## Calculated outward shift of the neighbours, gap between filled and empty levels and defect formation energy for point defects in crystals that contain phosphorus

The outward shift of the neighbours, gap between filled and empty levels and defect formation energy given here for 10 point defects in crystals that contain phosphorus are results of PBEsol calculations carried out with the unnamed plane-wave code.

```
crystal      crystal structure                                                      defect  mean outward shift of neighbours (Å)  gap between filled and empty levels (eV)  defect formation energy (eV)
AlGaIn4P6                   Cm                  In vacancy (site 2 of 4), cell of 35 atoms                                  -0.4                                       0.0                         4.061
Al5As2P3                 I-4m2            Al-on-P antisite (site 1 of 2), cell of 50 atoms                                   0.2                                       0.1                         4.290
Al2Ga4As3P3                 P1  Ga-on-Al antisite (next to 1 As and 3 P), cell of 36 atoms                                   0.0                                       1.2                         0.314
In6As5P                     Cm            P-on-As antisite (site 4 of 5), cell of 36 atoms                                  -0.1                                       0.0                         0.002
Ga5AsP4                     Cm            As-on-P antisite (site 3 of 4), cell of 30 atoms                                   0.1                                       1.4                         0.217
Ga5InP6                     Cm                   P vacancy (site 4 of 4), cell of 35 atoms                                  -0.1                                       0.0                         3.530
GaIn3Sb3P                 Pmm2           Ga-on-Sb antisite (site 2 of 3), cell of 32 atoms                                  -0.2                                       0.0                         1.130
Ca3Ag3As2P                 P-6        As vacancy (next to 3 Ag and 6 Ca), cell of 26 atoms                                   0.0                                       0.0                         3.378
Ga2AsP                   P-4m2                         As-on-Ga antisite, cell of 32 atoms                                   0.1                                       0.2                         2.241
Al2SbP                     R3m   P-on-Al antisite (next to 3 P and 1 Sb), cell of 28 atoms                                   0.0                                       0.4                         2.317
```

A tendency is seen for the outward shift of the neighbours to be larger in crystals whose gap between filled and empty levels is larger. This does not hold for the Ga-on-Al antisite in Al2Ga4As3P3 and the Al-on-P antisite in Al5As2P3. The gap between filled and empty levels of the Ga-on-Al antisite in Al2Ga4As3P3 is larger, 1.2 eV against 0.1 eV, while its outward shift of the neighbours is smaller, 0.0 Å against 0.2 Å. The 4 crystals that contain indium have a mean gap between filled and empty levels of 0.0 eV, the others one of 0.5 eV.

Only neutral defects are considered, and the pure elements serve as the source and sink of the exchanged atoms.